### Worked example: the band gap and effective electron mass of crystals of four elements

In this example we consider 19 crystals of four elements. For each of them the band gap and effective electron mass were calculated at the LDA level using Quantum ESPRESSO 7.5, and the results are collected in the following table. Before these calculations were made, the structures were relaxed with PBEsol.

| crystal | band gap (eV) | electron mass (mₑ) |
|---|---|---|
| Cs2NaYCl6 (Fm-3m) | 4.93 | 1.31 |
| Cs2LiYCl6 (Fm-3m) | 4.74 | 1.20 |
| Sc2AlGaO6 (R3) | 4.31 | 2.37 |
| Cs2YAgCl6 (Fm-3m) | 3.54 | 0.36 |
| BaSrZr2O6 (Pmm2) | 3.21 | 0.56 |
| Al2GaBN4 (I-4) | 3.02 | 0.47 |
| ZrSi4GeN8 (Pm) | 2.51 | 0.78 |
| Na2MgSeS (I2_12_12_1) | 2.28 | 0.25 |
| BaZrAl2O6 (P2_1/m) | 2.20 | 0.68 |
| Ba3Nb2PbO9 (P-3m1) | 2.13 | 1.31 |
| MgZrAl2O6 (P4/mmm) | 1.94 | 0.66 |
| ZnAlPS (R3m) | 1.86 | 0.19 |
| Li2AlGaTe4 (I-4) | 1.61 | 0.49 |
| Si4GePbN8 (Pm) | 1.49 | 0.53 |
| Rb2SeI3Cl3 (R3m) | 1.21 | 0.39 |
| YScInN3 (Imm2) | 1.10 | 0.39 |
| ScGaInN3 (Imm2) | 1.10 | 0.21 |
| Mg2ZnCd3Te6 (P31m) | 1.08 | 0.09 |
| AlGaInN3 (P3m1) | 0.84 | 0.14 |

The effective electron mass ranges from 0.09 mₑ for Mg2ZnCd3Te6 to 2.37 mₑ for Sc2AlGaO6. Broadly speaking, the effective electron mass increases with the band gap in this set, so that a larger band gap generally means a larger effective electron mass. The trend does not hold for Cs2YAgCl6 and MgZrAl2O6. Although the band gap of Cs2YAgCl6 is larger (3.54 eV compared with 1.94 eV), its effective electron mass of 0.36 mₑ is smaller than the 0.66 mₑ of MgZrAl2O6. The 5 crystals that contain oxygen have a mean effective electron mass of 1.12 mₑ, while the others have a mean of 0.49 mₑ. With LDA, calculated band gaps tend to be smaller than measured values.